The table below lists the lattice parameter c, maximum atomic spin moment and formation energy of 9 crystals of space group P-62c, all calculated with PBE in VASP.

```
crystal,c (Å),max. spin moment of an atom (μB),formation energy (eV/atom)
V3Fe2CoSn3,6.533,1.69,0.08
ZrVZn,5.776,1.94,0.04
VCoSn,6.544,0.05,0.04
Zr3Tl3Co2Rh,7.208,0.00,-0.14
HfFePd,6.641,2.52,-0.25
HfCoSn,7.146,0.00,-0.43
Ta3Al3CoPt2,6.792,0.00,-0.56
Zr3Ga3Ni2Pt,7.082,0.00,-0.74
NbVCrN3,5.604,1.48,-0.89
```

Splitting the table helps: the 5 crystals that contain cobalt average 0.35 μB in maximum atomic spin moment, while the others average 1.48 μB. Crystals with a larger maximum atomic spin moment mostly have a smaller lattice parameter c. Not every pair follows this. Although HfFePd has a larger maximum atomic spin moment than NbVCrN3 (2.52 μB against 1.48 μB), its lattice parameter c is larger (6.641 Å against 5.604 Å).